## Table of minimum optical phonon frequency and lattice parameter a for crystals of space group I4/mcm

In the table, 6 crystals of space group I4/mcm are listed together with their minimum optical phonon frequency and lattice parameter a, obtained from vdW-DF-C09 calculations performed in SIESTA.

```
crystal  min. optical phonon at Γ (cm⁻¹)  a (Å)
Al2Cu                                140   6.04
In2Cu                                 74   6.64
CuAg2                                 64   6.21
TlSe                                  30   7.96
InTe                                  12   8.39
InSe                                 -33   7.99
```

When the crystals are compared in pairs, the one with the higher minimum optical phonon frequency usually has the smaller lattice parameter a. This does not hold for In2Cu compared with CuAg2. With a higher minimum optical phonon frequency, 74 cm⁻¹ versus 64 cm⁻¹, In2Cu nonetheless has a larger lattice parameter a, 6.64 Å versus 6.21 Å. For the subset of 3 crystals that contain copper, the average lattice parameter a amounts to 6.30 Å, whereas the other crystals average 8.11 Å. It should be noted that the negative values in the phonon table represent imaginary frequencies. These indicate that the structure, as given, is not stable.